Elastic constant C33 and effective hole mass of crystals of space group R-3m that contain oxygen, calculated values

I calculated the elastic constant C33 and effective hole mass of 8 crystals of space group R-3m that contain oxygen with PBEsol in the unnamed plane-wave code. The results are in the table.

```
crystal   C33 (GPa)  hole mass (mₑ)
LiBiO2         97.4           1.139
ScAgO2        356.6           0.625
YAuO2         290.8           0.515
ScAuO2        385.1           0.341
AgAu3O2        84.5           0.294
Cs2Pb2O3       37.0           0.284
Cs2Ge2O3       30.1           0.241
Cs2Sn2O3       32.9           0.201
```

The elastic constant C33 is highest for ScAuO2 (385.1 GPa) and lowest for Cs2Ge2O3 (30.1 GPa). On the whole, the effective hole mass is larger where the elastic constant C33 is higher. An exception is ScAuO2: its elastic constant C33 is higher than that of LiBiO2 (385.1 GPa against 97.4 GPa), yet its effective hole mass is smaller (0.341 mₑ against 1.139 mₑ). With one element replaced by the next down its group, the elastic constant C33 rises throughout: Cs2Ge2O3 30.1 GPa, Cs2Sn2O3 32.9 GPa, Cs2Pb2O3 37.0 GPa. For the 3 crystals that contain caesium, the elastic constant C33 averages 33.3 GPa. The remaining crystals average 242.9 GPa.